## Minimum direct gap, ionisation energy and electron affinity for a set of films with (11-20) faces

This table holds calculated values of the minimum direct gap, ionisation energy and electron affinity for 10 films with (11-20) faces, obtained with HSEsol in VASP. A relaxation with PBEsol provides the crystal structures used here.

| crystal | crystal structure | film | minimum direct gap (eV) | ionisation energy (eV) | electron affinity (eV) |
|---|---|---|---|---|---|
| ScZnAlO4(11-20) | R3m | 4.9 Å | 4.07 | 7.043 | 3.000 |
| Ge(11-20) | P6_3/mmc | 10.0 Å, H-capped | 1.89 | 4.914 | 3.203 |
| ZnCdHgTe3(11-20) | P3m1 | 4.5 Å | 2.54 | 5.755 | 3.215 |
| AlIn2AsP2(11-20) | P3m1 | 4.1 Å | 2.68 | 5.963 | 3.468 |
| Ga4InSbAs4(11-20) | R3m | 4.1 Å | 2.25 | 5.568 | 3.517 |
| Al2InAsP2(11-20) | P3m1 | 4.0 Å | 2.83 | 6.186 | 3.525 |
| MgZn3O4(11-20) | R3m | 6.5 Å | 3.27 | 6.985 | 3.710 |
| Al5As2P3(11-20) | R3m | 7.9 Å | 2.14 | 6.078 | 4.203 |
| Al2SbP(11-20) | P3m1 | 6.1 Å | 1.45 | 5.548 | 4.463 |
| CdO(11-20) | wurtzite | 7.3 Å | 1.91 | 6.902 | 5.033 |

Where the minimum direct gap is larger, the ionisation energy is mostly higher too. An exception is ZnCdHgTe3(11-20): its minimum direct gap of 2.54 eV is larger than that of CdO(11-20) (1.91 eV), while its ionisation energy of 5.755 eV is lower than that of CdO(11-20) (6.902 eV). Splitting the table, we find a mean ionisation energy of 6.977 eV for the 3 crystals that contain oxygen and of 5.716 eV for the rest. The ionisation energy ranges from 4.914 eV for Ge(11-20) to 7.043 eV for ScZnAlO4(11-20). Ge(11-20) and CdO(11-20) have nearly the same minimum direct gap, 1.89 eV and 1.91 eV, but their ionisation energy differs clearly: 4.914 eV against 6.902 eV.